Calculated density of states near the Fermi level and distance to the site's neighbours of point defects in crystals that contain carbon

All values below come from PBEsol calculations in the unnamed code and give the density of states near the Fermi level and distance to the site's neighbours of 13 point defects in crystals that contain carbon.

```
crystal     crystal structure                      defect  DOS within 0.4 eV of the Fermi level (states/eV per atom)  mean distance to neighbours (Å)
Si3GeSn2C4                R3m  As-doped, cell of 30 atoms                                                       0.16                            2.498
Ge7SnC4                    Cm                      25% Ga                                                       0.18                            2.356
B13C2                    R-3m  Ga-doped, cell of 60 atoms                                                       0.18                            2.069
Ti4C3N                   R-3m   B-doped, cell of 32 atoms                                                       0.19                            2.175
TaNb3C4                  Pmm2   V-doped, cell of 32 atoms                                                       0.25                            2.190
Zr2CN                  P4/mmm   O-doped, cell of 32 atoms                                                       0.26                            2.369
Hf3CN2                   Immm   P-doped, cell of 30 atoms                                                       0.26                            2.423
ZrHfCN                    R3m                      25% Pb                                                       0.28                            2.463
GePb2C                  P-4m2                     12.5% P                                                       0.30                            2.656
TaC                 rock salt  Si-doped, cell of 54 atoms                                                       0.31                            2.402
TiTaCN                    R3m  Sb-doped, cell of 28 atoms                                                       0.32                            2.228
Nb2AlC               P6_3/mmc                      25% Sn                                                       0.41                            3.049
W2C                     P-31m  Mo-doped, cell of 27 atoms                                                       0.55                            2.103
```

At the top in density of states near the Fermi level stands Mo-doped W2C with 0.55 states/eV per atom, at the bottom As-doped Si3GeSn2C4 with 0.16 states/eV per atom. Knowing the distance to the site's neighbours of a crystal here says little about its density of states near the Fermi level. The crystals Ga-doped B13C2 and Mo-doped W2C have nearly the same distance to the site's neighbours, 2.069 Å and 2.103 Å, but clearly different densities of states near the Fermi level, 0.18 states/eV per atom and 0.55 states/eV per atom.